We calculated the work function, surface energy and density of states near the Fermi level of 8 films with (100) faces using PBEsol as implemented in VASP, and the results are collected in the following table.

```
crystal	crystal structure	film	work function (eV)	surface energy (J/m²)	DOS within 0.2 eV of the Fermi level (states/eV per atom)
Zr2N(100)	rutile	8.1 Å	3.34	2.56	1.047
Fe2As(100)	P4/nmm	3.6 Å	4.56	1.49	0.822
CaLi2(100)	I4/mmm	17.1 Å	2.92	0.54	0.828
NbPSe(100)	Immm	6.9 Å	4.82	1.43	0.605
TiPtSi2(100)	Pmn2_1	6.0 Å	4.62	1.34	0.623
TiVSi2(100)	Immm	3.4 Å	3.75	2.09	0.961
V3B4(100)	Immm	4.4 Å	4.77	4.18	0.572
Al3Cu4(100)	C2/m	8.4 Å	4.49	1.54	0.324
```

The density of states near the Fermi level tends to decrease as the work function increases, so that crystals whose work function is larger mostly show a lower density of states near the Fermi level. This trend does not hold for every pair, however. Of NbPSe(100) and Al3Cu4(100), NbPSe(100) has the larger work function (4.82 eV against 4.49 eV), yet its density of states near the Fermi level (0.605 states/eV per atom) is higher than that of Al3Cu4(100) (0.324 states/eV per atom). The largest work function in the table is found for NbPSe(100), at 4.82 eV, and the smallest for CaLi2(100), at 2.92 eV. Although Fe2As(100) and Al3Cu4(100) have nearly the same work function (4.56 eV and 4.49 eV), their densities of states near the Fermi level differ clearly, at 0.822 states/eV per atom and 0.324 states/eV per atom.